### Crystals that contain silver: mean nearest-neighbour distance, minimum direct gap and formation energy

Using r2SCAN in VASP 6.6.1, I worked out the mean nearest-neighbour distance, minimum direct gap and formation energy for 10 crystals that contain silver, and these calculated values make up the table below.

| crystal | structure | mean nearest-neighbour distance (Å) | minimum direct gap (eV) | formation energy (eV/atom) |
|---|---|---|---|---|
| CsKScAgCl6 | F-43m | 2.748 | 3.582 | -2.05 |
| CsRbAgAsCl6 | F-43m | 2.754 | 2.576 | -1.39 |
| AgBO2 | I-42d | 1.727 | 2.051 | -1.58 |
| Cs2AgSbI6 | Fm-3m | 3.249 | 1.655 | -1.10 |
| K5AgTe3 | P-62m | 3.157 | 1.575 | -0.95 |
| ScAg2SbS4 | P2/m | 2.675 | 1.264 | -0.80 |
| Ag4WO4 | I4/mmm | 2.109 | 1.146 | -0.80 |
| TaAlAgIr | F-43m | 2.741 | 1.091 | -0.32 |
| ZnAg2SnS4 | Pmn2_1 | 2.393 | 0.820 | -0.49 |
| MgAg2SnSe4 | I-42m | 2.587 | 0.445 | -0.58 |

The formation energy ranges from -2.05 eV/atom for CsKScAgCl6 up to -0.32 eV/atom for TaAlAgIr. In most cases a larger minimum direct gap goes with a lower formation energy. One exception concerns TaAlAgIr and MgAg2SnSe4. The minimum direct gap is larger for TaAlAgIr (1.091 eV) than for MgAg2SnSe4 (0.445 eV), while the formation energy of TaAlAgIr, at -0.32 eV/atom, is higher than that of MgAg2SnSe4, at -0.58 eV/atom. Taking the 3 crystals that contain caesium on their own gives a mean formation energy of -1.51 eV/atom, while the rest of the table averages -0.79 eV/atom.

These results do not show whether all of the crystals can be made in practice, and some of them have only been proposed on paper.